### Crystals that contain lithium: formation energy and volume per atom

This page collects calculated formation energy and volume per atom for 10 crystals that contain lithium. The calculations were carried out in MACE 0.3.16 at the MACE-MPA-0 level.

| crystal | formation energy (eV/atom) | volume per atom (Å³) |
|---|---|---|
| Li2CO3 (P6_3/mcm) | −1.9932 | 8.5 |
| Li2CO3 (C2/m) | −1.9527 | 9.5 |
| Li2CO3 (C2/c) | −2.0547 | 10.2 |
| Li2CuO2 (Immm) | −1.4849 | 10.2 |
| Li2Ta2CdO7 (I4/mmm) | −2.5091 | 12.2 |
| Li2Mg2Pb2O5 (P-3m1) | −1.8148 | 12.3 |
| LiTi2S4 (spinel) | −1.3680 | 19.1 |
| Li4Sc2BiSbS8 (P-1) | −1.2337 | 19.7 |
| NaLiCu2Se2 (Immm) | −0.5363 | 25.9 |
| LiInTe2 (I-42d) | −0.6535 | 33.4 |

When the crystals are compared by formation energy, those with the higher values are mostly found to have a larger volume per atom too. This does not hold for every pair. Li2CO3 (C2/m) has a higher formation energy than Li2Ta2CdO7 (−1.9527 eV/atom against −2.5091 eV/atom), but a smaller volume per atom (9.5 Å³ against 12.2 Å³). Among the listed crystals, the formation energy is highest for NaLiCu2Se2, at −0.5363 eV/atom, and lowest for Li2Ta2CdO7, at −2.5091 eV/atom.